Listed below are the maximum shift of a host atom and outward shift of the neighbours of 6 point defects in crystals that contain copper, as calculated with EAM in LAMMPS 22 Jul 2025.

| crystal | crystal structure | defect | max. shift of a host atom (Å) | mean outward shift of neighbours (Å) |
|---|---|---|---|---|
| Al7Cu | P2/m | Al vacancy (site 1 of 5), cell of 31 atoms | 0.121 | -0.07 |
| CuAu7 | Fm-3m | Au vacancy (next to 12 Au), cell of 31 atoms | 0.048 | -0.05 |
| NiCu | R-3m | Ni vacancy, cell of 31 atoms | 0.041 | -0.03 |
| CoNiCu | I4mm | Co vacancy, cell of 26 atoms | 0.035 | -0.02 |
| NiCu2 | Immm | Ni vacancy, cell of 26 atoms | 0.034 | -0.02 |
| AlCu3 | P4/mmm | Cu-on-Al antisite, cell of 32 atoms | 0.017 | -0.02 |

On the whole, a larger maximum shift of a host atom tends to come with a smaller outward shift of the neighbours. Averaged over the 3 crystals that contain nickel, the outward shift of the neighbours is -0.02 Å. For the remaining crystals the mean is -0.05 Å.